The table below lists the minimum direct gaps of 15 crystals of three elements, as calculated with LDA in Quantum ESPRESSO 7.5. The geometries were not optimized anew: they had been relaxed beforehand with r2SCAN. The mean atomic mass in the table is not a result of the calculations. It follows directly from the chemical formula.

```
crystal	minimum direct gap (eV)	mean atomic mass (u)
SiGeO4 (I-4)	4.780	27.45
Si5GeN8 (Pm)	4.154	23.22
ZrGeO4 (I4_1/a)	3.978	37.98
Al2Ge2O7 (C2/c)	3.588	28.29
CdCO3 (R-3c)	3.578	34.48
HfSiO4 (P2_1/c)	3.063	45.10
WSnO5 (Cc)	1.652	54.65
ZnWN2 (P6_3/mmc)	1.577	69.31
Si3Sn3N8 (Pm)	1.531	39.46
CdPbTe2 (P3m1)	1.133	143.70
CoAsS (Pca2_1)	1.113	55.30
CaCo2O4 (spinel)	1.005	31.71
CdZnS2 (P3m1)	0.956	60.48
MgCdSe2 (P-3m1)	0.482	73.66
Cd3Te2Se (Imm2)	0.238	111.90
```

A higher mean atomic mass is generally accompanied by a smaller minimum direct gap in this table. The tendency does not hold in every case. Compare WSnO5 and CaCo2O4: the former has the higher mean atomic mass (54.65 u against 31.71 u), but its minimum direct gap is larger (1.652 eV against 1.005 eV).